### Films that contain nickel: work function and density of states near the Fermi level

Here we have 6 films that contain nickel, and the table gives their work function and density of states near the Fermi level as we calculate them with rSCAN in GPAW. We take the crystal structures as relaxed beforehand with PBEsol, and compute everything here on top of them.

| crystal | crystal structure | film | work function (eV) | DOS within 0.2 eV of the Fermi level (states/eV per atom) |
|---|---|---|---|---|
| Co2NiSiGe(11-20) | P3m1 | 5.7 Å | 4.969 | 0.87 |
| NiMo(110) | P4/mmm | 5.5 Å | 4.356 | 1.07 |
| TiAl4Ni(010) | Amm2 | 3.9 Å | 4.376 | 0.57 |
| NiSi2(111) | – | 12 Å, Si at the surface | 4.711 | 0.28 |
| Ni2CuSi3(111) | – | 12 Å, Cu at the surface | 4.244 | 0.29 |
| NiCu5(110) | P4/mmm | 3.6 Å | 4.920 | 0.71 |

Co2NiSiGe(11-20) has the largest work function in the table, 4.969 eV, and Ni2CuSi3(111) has the smallest, 4.244 eV. Work function goes up and down with no clear relation to density of states near the Fermi level in these crystals.